Data: volume per atom and maximum zone-centre phonon frequency without LO shift of 9 crystals of four elements, each value calculated in UPET 0.3.1 with PET-MAD-S 1.6.

| crystal | structure | volume per atom (Å³) | max. phonon at Γ, no LO shift (cm⁻¹) |
|---|---|---|---|
| K2TaNbO6 | Pm | 12.930 | 771 |
| YAgSO | I-4m2 | 17.962 | 399 |
| Y2CuAuSb4 | P-4m2 | 23.596 | 163 |
| La2InAgSb4 | P-4m2 | 28.110 | 144 |
| HfSi2Ge3N8 | Pm | 12.348 | 1005 |
| AlAgB4C4 | P2/m | 9.600 | 1206 |
| InBTeF4 | F-43m | 15.278 | 1047 |
| KNa2SbI6 | P4/m | 45.244 | 242 |
| Ti2TaNbRu4 | Pmmm | 15.302 | 273 |

Highest value of maximum zone-centre phonon frequency without LO shift: AlAgB4C4, 1206 cm⁻¹. Lowest value: La2InAgSb4, 144 cm⁻¹. The volume per atom tends to fall as the maximum zone-centre phonon frequency without LO shift rises.

Compare YAgSO with Ti2TaNbRu4: the maximum zone-centre phonon frequency without LO shift is 399 cm⁻¹ and 273 cm⁻¹, so YAgSO has the higher maximum zone-centre phonon frequency without LO shift. The volume per atom of YAgSO (17.962 Å³) is nevertheless larger than that of Ti2TaNbRu4 (15.302 Å³). Mean maximum zone-centre phonon frequency without LO shift: 183 cm⁻¹ for the 3 crystals that contain antimony, 784 cm⁻¹ for the rest.